### Table of volume per atom, minimum direct gap and density for crystals that contain yttrium

Here we look at 8 crystals that contain yttrium. The table shows their volume per atom, minimum direct gap and density. We calculated these values with PBEsol, using GPAW. The mean atomic mass was not computed by the program. It is simply worked out from the formula.

| crystal | volume per atom (Å³) | mean atomic mass (u) | minimum direct gap (eV) | density (g/cm³) |
|---|---|---|---|---|
| KYBr2Cl2 (R3m) | 29.447 | 59.79 | 4.083 | 3.371 |
| Y2Br3Cl3 (Pm) | 27.565 | 65.48 | 3.250 | 3.945 |
| Y2ScAlO6 (P-6m2) | 12.485 | 34.57 | 3.113 | 4.598 |
| Na3YBr6 (Fm-3m) | 33.744 | 63.73 | 3.095 | 3.136 |
| Y2ScAlO6 (P4/mmm) | 11.266 | 34.57 | 2.349 | 5.096 |
| YTlS2 (R-3m) | 24.951 | 89.35 | 2.299 | 5.947 |
| NaLiY2S4 (Cm) | 20.740 | 42.00 | 1.718 | 3.362 |
| YAlInN3 (Imm2) | 11.809 | 45.45 | 1.399 | 6.392 |

Now compare the volume per atom with the mean atomic mass. Crystals with a larger volume per atom mostly have a higher mean atomic mass as well. This is a tendency, not a strict rule. The trend has exceptions, and KYBr2Cl2 and YTlS2 are one example. KYBr2Cl2 has a larger volume per atom than YTlS2 (29.447 Å³ versus 24.951 Å³). Still, the mean atomic mass of KYBr2Cl2 is lower (59.79 u versus 89.35 u).